# Elastic constant C44 and longitudinal speed of sound computed for crystals that contain oxygen

Below are calculated values of the elastic constant C44 and longitudinal speed of sound for 10 crystals that contain oxygen, obtained with PET-OMAD-S in UPET.

```
crystal    structure  C44 (GPa)  longitudinal speed of sound (km/s)
HfO2            Pa-3         94                               6.103
Li2NbBiO6         R3         82                               5.696
K2TaPO6        Fm-3m        156                               8.269
Ta2PbO6        P-31m         36                               4.245
AlCuO2          R-3m         33                               7.415
OsO3       ReO3 type         74                               7.265
BaWMoPbO8        I-4         23                               3.743
SiO2        P4_32_12         68                               5.233
MgGeO3           R-3         82                               7.817
AlGaO3           R3c        109                               8.574
```

The elastic constant C44 tends to follow the longitudinal speed of sound, being higher for most crystals whose longitudinal speed of sound is higher. A counterexample is AlCuO2, whose longitudinal speed of sound (7.415 km/s) is higher than that of Li2NbBiO6 (5.696 km/s) but whose elastic constant C44 (33 GPa) is lower than the value for Li2NbBiO6 (82 GPa). Of all the crystals listed, K2TaPO6 has the highest elastic constant C44 (156 GPa) and BaWMoPbO8 the lowest (23 GPa).